## Results for crystals of two elements: mean nearest-neighbour distance and formation energy

The table lists mean nearest-neighbour distance and formation energy for 15 crystals of two elements, all calculated with LDA in SIESTA 5.4.2.

| crystal | structure | mean nearest-neighbour distance (Å) | formation energy (eV/atom) |
|---|---|---|---|
| Pd3Ir | C2/c | 2.6602 | 0.072 |
| Ga2Cu | P4/mmm | 2.4820 | 0.050 |
| TaPd | CsCl type | 2.7408 | -0.036 |
| LiIn7 | P-6m2 | 3.1113 | -0.052 |
| SnTe | R-3m | 2.9413 | -0.233 |
| CoAs | NiAs type | 2.3670 | -0.276 |
| CoGe | P2_13 | 2.3503 | -0.292 |
| PtTe2 | CdI2 type | 2.7038 | -0.324 |
| Ir2P | antifluorite | 2.3875 | -0.417 |
| CoSi2 | fluorite | 2.2881 | -0.612 |
| ZrSe2 | P4_2/nmc | 2.6622 | -1.161 |
| ZrS2 | P2_1/c | 2.5206 | -1.882 |
| In2O3 | Pbcn | 2.1355 | -1.911 |
| V2O5 | Pmm2 | 1.7558 | -2.568 |
| ZrO2 | I4_1/amd | 2.0553 | -3.847 |

At the top of the range in mean nearest-neighbour distance stood LiIn7 with 3.1113 Å, and at the bottom V2O5 with 1.7558 Å. In most pairs of crystals, the one with the higher formation energy also had the larger mean nearest-neighbour distance.

CoAs and ZrSe2 did not fit the tendency. CoAs had the higher formation energy, -0.276 eV/atom against -1.161 eV/atom, and still the smaller mean nearest-neighbour distance, 2.3670 Å against 2.6622 Å. Pd3Ir and SnTe were a further exception: Pd3Ir had the higher formation energy (0.072 eV/atom against -0.233 eV/atom), yet its mean nearest-neighbour distance was smaller than that of SnTe (2.6602 Å against 2.9413 Å).